Here 17 crystals of space group Imm2 are listed with volume per atom, Fermi velocity and density of states near the Fermi level. These values were calculated in VASP 6.6.1 with PBE.

\begin{tabular}{lrrr}
\hline
crystal & volume per atom (Å³) & mean Fermi velocity (×10⁵ m/s) & DOS within 0.2 eV of the Fermi level (states/eV per atom) \\
\hline
ZrHf2V & 20.545 & 2.2 & 1.38 \\
CoCuRu & 12.215 & 2.3 & 1.25 \\
CoNiPt & 12.640 & 3.1 & 0.99 \\
LiRh3 & 13.556 & 4.0 & 0.91 \\
TaNbC2 & 11.626 & 3.1 & 0.84 \\
IrRu3 & 13.931 & 5.8 & 0.84 \\
Ti2CN & 10.320 & 2.6 & 0.66 \\
VCrP2 & 12.777 & 2.8 & 0.62 \\
CrWN2 & 9.485 & 2.6 & 0.57 \\
TaCrN2 & 9.661 & 2.6 & 0.56 \\
VMoP2 & 13.936 & 3.6 & 0.54 \\
VWN2 & 9.532 & 3.8 & 0.53 \\
AlNiCu & 12.193 & 6.2 & 0.48 \\
TaAl3 & 16.416 & 6.6 & 0.38 \\
NbMoN2 & 10.545 & 4.7 & 0.38 \\
TaWN2 & 10.644 & 5.4 & 0.37 \\
AlCuPt & 13.868 & 9.1 & 0.30 \\
\hline
\end{tabular}

The table shows a tendency. As the density of states near the Fermi level grows, the Fermi velocity mostly falls. Compare LiRh3 with TaCrN2. The density of states near the Fermi level of LiRh3 is higher: 0.91 states/eV per atom against 0.56 states/eV per atom. The Fermi velocity of LiRh3 is higher: 4.0 ×10⁵ m/s against 2.6 ×10⁵ m/s.

IrRu3 and VMoP2 form another exception. IrRu3 has the higher density of states near the Fermi level of the two, at 0.84 states/eV per atom against 0.54 states/eV per atom. Its Fermi velocity, however, is higher than that of VMoP2, at 5.8 ×10⁵ m/s against 3.6 ×10⁵ m/s. Crystals that contain aluminium number 3. Their density of states near the Fermi level averages 0.39 states/eV per atom. The rest average 0.75 states/eV per atom. At 1.38 states/eV per atom, ZrHf2V has the highest density of states near the Fermi level in the table. At the other end stands AlCuPt, with 0.30 states/eV per atom.